Below are MACE-MPA-0 results for 7 crystals of space group P-43m. The calculations were run in MACE and give the minimum optical phonon frequency, volume per atom and maximum zone-centre phonon frequency without LO shift of each crystal.

| crystal | min. optical phonon at Γ (cm⁻¹) | volume per atom (Å³) | max. phonon at Γ, no LO shift (cm⁻¹) |
|---|---|---|---|
| GaIn3N4 | 116 | 14.897 | 585 |
| MgCu3O4 | 102 | 11.891 | 455 |
| La4MgP4O | 50 | 24.780 | 396 |
| GaIn3As4 | 54 | 28.231 | 221 |
| Zr3HfSe8 | 47 | 24.299 | 215 |
| Cu4ICl3 | 40 | 22.051 | 194 |
| In4BiSb3 | 37 | 36.894 | 168 |

The maximum zone-centre phonon frequency without LO shift of GaIn3N4 is the highest in this set, at 585 cm⁻¹. At the other end, In4BiSb3 has a maximum zone-centre phonon frequency without LO shift of 168 cm⁻¹. In this table, maximum zone-centre phonon frequency without LO shift and minimum optical phonon frequency mostly rise together. A few crystals may depart from this. An example against the trend is La4MgP4O. Its maximum zone-centre phonon frequency without LO shift of 396 cm⁻¹ exceeds the 221 cm⁻¹ of GaIn3As4. Its minimum optical phonon frequency of 50 cm⁻¹ is nonetheless lower than that of GaIn3As4, which is 54 cm⁻¹.